## Table of change in volume per atom and distance to the site's neighbours for point defects in crystals that contain silicon

I calculated the change in volume per atom and distance to the site's neighbours of 10 point defects in crystals that contain silicon with PBEsol, using VASP, and the values are collected in the table below.

```
crystal   crystal structure                                           defect  change in volume (%)  mean distance to neighbours (Å)
FeSi                  P2_13                                            25% P                  -0.6                             2.53
WSiC2                  P3m1                       Ga-doped, cell of 32 atoms                   1.3                             2.00
Ni2MoSi3                R3m                       Sb-doped, cell of 24 atoms                   3.4                             2.44
ZrBeSi             P6_3/mmc                       In-doped, cell of 24 atoms                   2.8                             2.28
TiNiSi2              P4/mmm                       Sc-doped, cell of 32 atoms                   1.2                             2.65
Si                      R-3  12.5% C, −1% biaxial strain in the (0001) plane                 -12.5                             1.96
Si9Ge                   R3m                       Mg-doped, cell of 40 atoms                   1.0                             2.57
SiC                  Cmc2_1  25% In, +2% biaxial strain in the (11-20) plane                   4.1                             2.11
V2SiC                  R-3m                                          14.3% N                  -0.1                             1.97
Si6Ge5Sn               P3m1                                         16.7% Ga                   1.4                             2.44
```

Of all the crystals here, SiC with 25% In has the largest change in volume per atom, 4.1 %, and Si with 12.5% C the smallest change in volume per atom, -12.5 %. As far as I can tell, knowing the distance to the site's neighbours of a crystal in this set tells you little about its change in volume per atom. The change in volume per atom of Si with 12.5% C is -12.5 % and that of V2SiC with 14.3% N is -0.1 %, even though their distances to the site's neighbours are nearly equal (1.96 Å and 1.97 Å).